# Crystals of space group I-4m2: minimum direct gaps

For 11 crystals of space group I-4m2, minimum direct gaps were calculated with HSE06+D3(BJ) using VASP 6.6.1. The results are given below. The geometries are those obtained from an earlier relaxation with PBEsol. Unlike the other quantities, the mean atomic mass requires no calculation of the crystal. It is fixed by the formula.

```
crystal	minimum direct gap (eV)	mean atomic mass (u)
Mg3SeS2	4.04	36
Zn3SeS2	3.06	57
Cd3SeS2	1.92	80
Al5SbAs2P2	1.78	47
GaIn2P3	1.74	65
Al5Sb2P3	1.61	47
Al2Ga2InAs5	1.49	68
Ga5SbAs2P2	1.36	68
In3SbP2	0.77	88
GaIn2Sb3	0.46	111
Hg3SeS2	0.21	124
```

On the whole, minimum direct gap decreases as mean atomic mass increases. Entries with a higher mean atomic mass mostly show a smaller minimum direct gap. The tendency does not hold for Cd3SeS2 compared with Al5Sb2P3. Although the mean atomic mass of Cd3SeS2 is higher (80 u against 47 u), its minimum direct gap, 1.92 eV, is larger than the 1.61 eV of Al5Sb2P3. The largest minimum direct gap in the table belongs to Mg3SeS2 (4.04 eV), the smallest to Hg3SeS2 (0.21 eV). Series with one element varied down a group: Zn3SeS2 3.06 eV, Cd3SeS2 1.92 eV, Hg3SeS2 0.21 eV. The minimum direct gap decreases at each step. Splitting the table into the 4 crystals that contain sulfur and the remainder gives mean minimum direct gaps of 2.31 eV and 1.32 eV, respectively.

These results do not establish that all listed crystals can be made, and some of them exist only on paper.